For 7 crystals of space group Cmmm, the table reports the volume per atom and density. These are calculated values: UPET 0.3.1 was used with PET-OMat-S+D3(BJ) throughout. Unlike the other columns, the mean atomic mass was not calculated but taken from the formula of each crystal.

```
crystal  volume per atom (Å³)  mean atomic mass (u)  density (g/cm³)
Ta2O5                  13.997                    63              7.5
NbSbCl8                27.061                    50              3.1
YScInN3                12.866                    48              6.3
ZrSnO4                 12.698                    46              6.0
Al3InN4                 9.387                    31              5.6
TiGeO4                 10.078                    31              5.1
Al7GaN8                 8.366                    23              4.6
```

The volume per atom and the mean atomic mass tend to go together in this table: a larger volume per atom usually comes with a higher mean atomic mass. NbSbCl8 and Ta2O5 go against this tendency. The volume per atom of NbSbCl8 (27.061 Å³) is larger than that of Ta2O5 (13.997 Å³), yet its mean atomic mass (50 u) is lower than the mean atomic mass of Ta2O5 (63 u).